Below are 6 crystals that contain arsenic. The columns give their band gap and mean nearest-neighbour distance. These values come from WC calculations in SIESTA. The mean atomic mass is a property of the formula. The calculations do not produce it.

| crystal | structure | band gap (eV) | mean nearest-neighbour distance (Å) | mean atomic mass (u) |
|---|---|---|---|---|
| GaIn3As3P | Pmm2 | 0.000 | 2.5596 | 84 |
| AlSb6As3P4 | R3m | 0.000 | 2.6009 | 79 |
| Al2Ga3InAs6 | P3m1 | 0.241 | 2.4887 | 69 |
| Ga4Ag2As2SeS3 | C2 | 0.000 | 2.4002 | 68 |
| KMgZn3AsO3 | Amm2 | 0.600 | 2.0899 | 42 |
| LiBeAs | P4/nmm | 1.071 | 2.4271 | 30 |

The 3 crystals that contain gallium have a mean band gap of 0.080 eV. The remaining crystals average 0.557 eV. Crystals with a higher mean atomic mass mostly have a smaller band gap. This is a tendency, not a strict rule. Compare Al2Ga3InAs6 with Ga4Ag2As2SeS3. The mean atomic mass is higher for Al2Ga3InAs6, at 69 u against 68 u. The band gap of Al2Ga3InAs6, 0.241 eV, is nevertheless larger than that of Ga4Ag2As2SeS3, 0.000 eV.

The band gaps here come from WC. Such band gaps are usually smaller than measured ones. Whether each of these crystals can be made remains open. Such calculations do not answer it. Some exist only on paper.